**The mean nearest-neighbour distance and Poisson's ratio of crystals with the Heusler structure**

For this exercise, the mean nearest-neighbour distance and Poisson's ratio of 7 crystals with the Heusler structure were calculated with PBEsol, using VASP 6.6.1, and collected in the table below.

| crystal | mean nearest-neighbour distance (Å) | Poisson's ratio |
|---|---|---|
| Cs2IBr | 3.806 | 0.29 |
| TaFe2W | 2.599 | 0.39 |
| ScInNi2 | 2.679 | 0.31 |
| Al2CuRh | 2.573 | 0.35 |
| Ca2LiIn | 3.303 | 0.21 |
| Ti2FeCo | 2.534 | 0.32 |
| Lu2MgGa | 3.051 | 0.27 |

The mean nearest-neighbour distance was largest for Cs2IBr and smallest for Ti2FeCo, with values of 3.806 Å and 2.534 Å. When the crystals were compared by mean nearest-neighbour distance and by Poisson's ratio, a larger mean nearest-neighbour distance was mostly matched by a lower Poisson's ratio. Comparing TaFe2W with Ti2FeCo gave a counterexample. The mean nearest-neighbour distance of TaFe2W, 2.599 Å, was larger than that of Ti2FeCo, 2.534 Å, whereas its Poisson's ratio, 0.39, was higher than the 0.32 found for Ti2FeCo.